**Crystals that contain tantalum: mean nearest-neighbour distance and density**

Calculated values of the mean nearest-neighbour distance and density for 11 crystals that contain tantalum are collected in the table. The calculations used GFN1-xTB in tblite. Unlike the other columns, the mean atomic mass is not calculated but taken from the formula.

```
crystal           mean nearest-neighbour distance (Å)  mean atomic mass (u)  density (g/cm³)
TaSi3Ge4 (P-4m2)                                2.431                  69.5              5.1
TaSi5C6 (P31m)                                  1.947                  32.8              4.6
TaWMo2Se8 (Cm)                                  2.542                  99.0              8.6
TaW7 (Im-3m)                                    2.781                 183.5             18.4
TaMo3Se3S5 (Pm)                                 2.475                  72.2              6.6
TaW12Mo (P-1)                                   2.774                 177.4             17.5
TaMo3Se2S6 (Pm)                                 2.463                  68.3              6.4
TaSi3C4 (P3m1)                                  1.941                  39.2              5.5
TaNb6 (I4/mmm)                                  2.892                 105.5              9.3
TaSi4C5 (R3m)                                   1.941                  35.3              5.0
TaSi4C5 (Cm)                                    1.941                  35.3              5.0
```

Looking at the density column, the highest value belongs to TaW7 (18.4 g/cm³) and the lowest to TaSi5C6 (4.6 g/cm³). In most cases, a crystal with a higher mean atomic mass also has a higher density. Against this tendency, TaSi3Ge4 has a higher mean atomic mass than TaMo3Se2S6 (69.5 u against 68.3 u) and still a lower density (5.1 g/cm³ against 6.4 g/cm³). For TaSi3Ge4, the mean atomic mass is higher than for TaMo3Se2S6, yet the density is lower. This comes from the room each atom takes up, 22.524 Å³ against 17.798 Å³. With density equal to mean atomic mass over volume per atom, the volume wins. For the 3 crystals that contain tungsten, the density averages 14.8 g/cm³. The other crystals average 5.9 g/cm³.